Maximum zone-centre phonon frequency without LO shift, transverse speed of sound and Poisson's ratio in a set of crystals of space group Im-3m

To get a feel for how such data can be read, we start from a table of 10 crystals of space group Im-3m. Their maximum zone-centre phonon frequency without LO shift, transverse speed of sound and Poisson's ratio were calculated with PET-OMat-S in UPET 0.3.1.

```
crystal,"max. phonon at Γ, no LO shift (cm⁻¹)",transverse speed of sound (km/s),Poisson's ratio
Hf4Co3Ni,161.2,1.91,0.359
Cd7Pd3,180.7,0.85,0.452
Ta3Mo5,238.0,2.46,0.349
MnGa4Ir3,238.1,2.12,0.337
AgS3,238.8,2.43,0.304
Ti4Pd7Ge6,238.9,2.15,0.372
Mg7Pd3,284.3,2.12,0.359
V3Mo5,287.0,2.84,0.358
Al3InNi4,306.6,2.97,0.319
Al4Co3Rh,392.3,3.72,0.278
```

As a rule of thumb for this table, a higher transverse speed of sound mostly comes with a lower Poisson's ratio, even if not every pair of crystals follows it. Not every pair follows the trend, however. V3Mo5 has a higher transverse speed of sound than MnGa4Ir3, with 2.84 km/s compared with 2.12 km/s, but its Poisson's ratio of 0.358 is higher than the 0.337 of MnGa4Ir3. The mean Poisson's ratio is 0.394 for the 3 crystals that contain palladium and 0.329 for the crystals that remain. Reading down the column, we find that the Poisson's ratio is highest for Cd7Pd3, at 0.452, and lowest for Al4Co3Rh, at 0.278.